Calculated change in volume per atom and distance to the site's neighbours of point defects in crystals that contain oxygen

Using MACE and MACE-MPA-0+D3(BJ), we calculated the change in volume per atom and distance to the site's neighbours for 8 point defects in crystals that contain oxygen, and the table shows the results.

| crystal | crystal structure | defect | change in volume (%) | mean distance to neighbours (Å) |
|---|---|---|---|---|
| BaTiO3 | R3m | Lu-doped, cell of 35 atoms | 2.2 | 2.1654 |
| LiTaO3 | R3c | 16.7% N | 1.7 | 2.1328 |
| AlGaO3 | R32 | 25% Zn | 3.1 | 2.0790 |
| BaZrO3 | cubic perovskite | Fe-doped, cell of 40 atoms | −1.4 | 2.0749 |
| In2Ge2O7 | C2/m | 16.7% Si | −1.7 | 1.6466 |
| BaSrTi2O6 | Pm | 25% V | −0.6 | 1.9695 |
| ScAlO3 | R3c | 12.5% Co | 0.6 | 1.9388 |
| Al4SiO8 | C2/m | 6.25% N | 0.7 | 1.9123 |

The change in volume per atom generally follows the distance to the site's neighbours. Crystals with a larger distance to the site's neighbours mostly show a larger change in volume per atom, even if not all of them do. Fe-doped BaZrO3 and Al4SiO8 with 6.25% N go against this trend. Fe-doped BaZrO3 has the larger distance to the site's neighbours (2.0749 Å against 1.9123 Å), yet its change in volume per atom is smaller, at −1.4 % against 0.7 %.